We calculated the surface energy and mean nearest-neighbour distance of 9 films that contain germanium with PET-OMat-S, using UPET, and collect the results in the table below.

| crystal | crystal structure | film | surface energy (J/m²) | mean nearest-neighbour distance (Å) |
|---|---|---|---|---|
| Pt2SiGe(010) | Pmc2_1 | 6.1 Å | 1.436 | 2.359 |
| NiPd2IrGe2(001) | P-4m2 | 19.3 Å | 1.077 | 2.482 |
| WGe2(001) | I4/mmm | 8.3 Å | 1.323 | 2.682 |
| TiGe2(010) | Fddd | 4.3 Å | 1.356 | 2.630 |
| CoNiSiGe(001) | P2_1/m | 5.8 Å | 1.486 | 2.307 |
| NaAlGe(100) | P4/nmm | 6.3 Å | 0.557 | 2.747 |
| Ba3Al3SiGe2(10-10) | R32 | 6.6 Å | 0.672 | 2.808 |
| Ge2SnTe2S(010) | Cm | 4.2 Å | 0.177 | 2.673 |
| AlGeAsSe(110) | P4/mmm | 8.2 Å | 0.283 | 2.637 |

With a surface energy of 1.486 J/m², CoNiSiGe(001) stands at the upper end of the range, while Ge2SnTe2S(010), at 0.177 J/m², marks the lower end. A larger mean nearest-neighbour distance is, for most of the crystals, accompanied by a lower surface energy. This trend is not without exceptions. Ba3Al3SiGe2(10-10) has a larger mean nearest-neighbour distance than Ge2SnTe2S(010) (2.808 Å against 2.673 Å), yet its surface energy is higher (0.672 J/m² against 0.177 J/m²). A further exception concerns WGe2(001) and AlGeAsSe(110): WGe2(001) has the larger mean nearest-neighbour distance (2.682 Å against 2.637 Å), yet its surface energy of 1.323 J/m² is higher than the 0.283 J/m² found for AlGeAsSe(110). The mean surface energy is 0.504 J/m² among the 3 crystals that contain aluminium and 1.143 J/m² among the remaining ones.